**Table of calculated band gap, formation energy and mean nearest-neighbour distance: crystals that contain cadmium**

The table collects the calculated band gap, formation energy and mean nearest-neighbour distance of 8 crystals that contain cadmium, obtained with LDA as implemented in CP2K 2026.2. It should be kept in mind that the mean atomic mass follows from the formula and is not a calculated result.

```
crystal,mean atomic mass (u),band gap (eV),formation energy (eV/atom),mean nearest-neighbour distance (Å)
ZnCd2HgS4 (Pm),77.38,0.6,-0.6186,2.410
Zn2CdHgSe2S2 (Pm),83.23,0.3,-0.5772,2.398
Cd2SnPbS4 (Cmmm),84.87,0.0,-0.5433,2.764
Cd2SnSeS2 (Imm2),81.10,0.0,-0.5065,2.733
Zn4CdTe4Se (R-3m),96.33,0.0,-0.2171,2.778
CdCu2SnTe4 (Aem2),108.58,0.0,-0.1087,2.591
Cd2GeSnAs4 (Aem2),89.48,0.0,-0.0369,2.495
CdAs2 (I4_122),87.42,0.2,-0.0299,2.516
```

Crystals with a higher formation energy tend to have a higher mean atomic mass as well. One deviation is seen for CdAs2 compared with Zn4CdTe4Se: the formation energy is higher for CdAs2 (−0.0299 eV/atom) than for Zn4CdTe4Se (−0.2171 eV/atom), whereas the mean atomic mass of CdAs2 (87.42 u) is lower than that of Zn4CdTe4Se (96.33 u). The 4 crystals that contain sulfur have a mean formation energy of −0.5614 eV/atom, compared with −0.0982 eV/atom for the remaining crystals. The formation energy is highest for CdAs2 (−0.0299 eV/atom) and lowest for ZnCd2HgS4 (−0.6186 eV/atom).

It is generally found that LDA gives band gaps smaller than those measured.